### Calculated gap between filled and empty levels and maximum atomic spin moment for point defects in crystals that contain magnesium

This page lists the gap between filled and empty levels and maximum atomic spin moment of 13 point defects in crystals that contain magnesium. I calculated all values with mBJ in VASP 6.6.1. Structure relaxation was done earlier with PBEsol, and I kept those structures here.

```
crystal    crystal structure                                                                 defect  gap between filled and empty levels (eV)  max. spin moment of an atom (μB)
Mg3ZnO4                 R-3m                                              N-doped, cell of 32 atoms                                     0.000                              0.53
MgZnSi2O6                 R3                                                                  25% V                                     2.238                              0.88
MgH2                    Imma                              H vacancy (2-fold site), cell of 71 atoms                                     4.502                              0.06
MgZnO2                 P-4m2                                           Zn vacancy, cell of 31 atoms                                     0.000                              0.40
MgZn2CdS4               Amm2                                             Bi-doped, cell of 32 atoms                                     1.129                              0.37
Mg8SeS7                 P3m1                                                                4.76% P                                     0.000                              0.37
Mg3ZnF8                 C2/m                                                               16.7% Na                                     0.041                              0.28
Mg3B2O6                 Pnnm                                       H interstitial, cell of 45 atoms                                     3.788                              0.23
MgCd2S3                 P3m1                                             As-doped, cell of 24 atoms                                     0.000                              0.39
Mg2SiO4               spinel                                             Sb-doped, cell of 28 atoms                                     0.203                              0.21
Mg3CdH5F3               Amm2                              H vacancy (site 2 of 2), cell of 23 atoms                                     3.103                              0.15
MgCdTe2                  R3m  Ga-doped, +0.75% biaxial strain in the (0001) plane, cell of 28 atoms                                     0.072                              0.25
MgTi2NiO6                 R3                                    Ti-on-Ni antisite, cell of 40 atoms                                     0.000                              1.78
```

The largest maximum atomic spin moment in the table belongs to the Ti-on-Ni antisite in MgTi2NiO6 (1.78 μB), the smallest to the H vacancy in MgH2 (0.06 μB). On the whole, gap between filled and empty levels falls as maximum atomic spin moment rises in this table, with some exceptions. One exception is MgZnSi2O6 with 25% V: its maximum atomic spin moment is larger than that of Mg8SeS7 with 4.76% P (0.88 μB against 0.37 μB), yet its gap between filled and empty levels is larger (2.238 eV against 0.000 eV). Averaged over the 6 crystals that contain oxygen, the maximum atomic spin moment is 0.67 μB, against 0.27 μB for the rest.